Point defects in crystals that contain carbon: distance to the site's neighbours, density of states near the Fermi level and change in volume per atom

This table holds calculated distance to the site's neighbours, density of states near the Fermi level and change in volume per atom for 14 point defects in crystals that contain carbon. The method is r2SCAN, and the program is VASP 6.6.1.

```
crystal,crystal structure,defect,mean distance to neighbours (Å),DOS within 0.4 eV of the Fermi level (states/eV per atom),change in volume (%)
VC,rock salt,"Ta-doped, cell of 32 atoms",2.1359,0.52,1.92
TaNb3C4,Pm-3m,"V-doped, cell of 32 atoms",2.2100,0.36,-0.98
HfTa2C3,Immm,16.7% B,2.2842,0.25,1.50
TaVC2,P4/mmm,"W-doped, cell of 32 atoms",2.1533,0.50,-0.58
TaSiC2,P3m1,"In-doped, cell of 32 atoms",2.1787,0.17,2.78
Si6GeSn4C,Pm,16.7% Al,2.4827,0.19,-0.17
WSiC2,P3m1,"P-doped, cell of 32 atoms",2.2030,0.29,3.02
Ti8CN3,P-4m2,"O-doped, cell of 24 atoms",2.0978,0.48,-0.15
Hf4CN3,I4/mmm,6.67% B,2.2828,0.22,0.99
TaNbCN,P3m1,11.1% Zr,2.2756,0.38,0.76
TaSi4C5,P3m1,"Bi-doped, cell of 40 atoms",2.4004,0.16,1.76
HfWC,P3m1,"B-doped, cell of 27 atoms",2.2309,0.39,0.59
MoSiC2,P-4m2,12.5% B,2.0878,0.53,1.54
Ti2CN,P-3m1,25% Hf,2.2401,0.31,5.45
```

The density of states near the Fermi level ranges from 0.16 states/eV per atom for Bi-doped TaSi4C5 up to 0.53 states/eV per atom for MoSiC2 with 12.5% B. Crystals with a larger distance to the site's neighbours mostly have a lower density of states near the Fermi level. Compare TaNbCN with 11.1% Zr and In-doped TaSiC2. The distance to the site's neighbours of TaNbCN with 11.1% Zr is larger, 2.2756 Å against 2.1787 Å, but its density of states near the Fermi level is higher: 0.38 states/eV per atom against 0.17 states/eV per atom. Same distance to the site's neighbours within a small margin, 2.2828 Å for Hf4CN3 with 6.67% B and 2.2756 Å for TaNbCN with 11.1% Zr, but a clear gap in density of states near the Fermi level: 0.22 states/eV per atom and 0.38 states/eV per atom.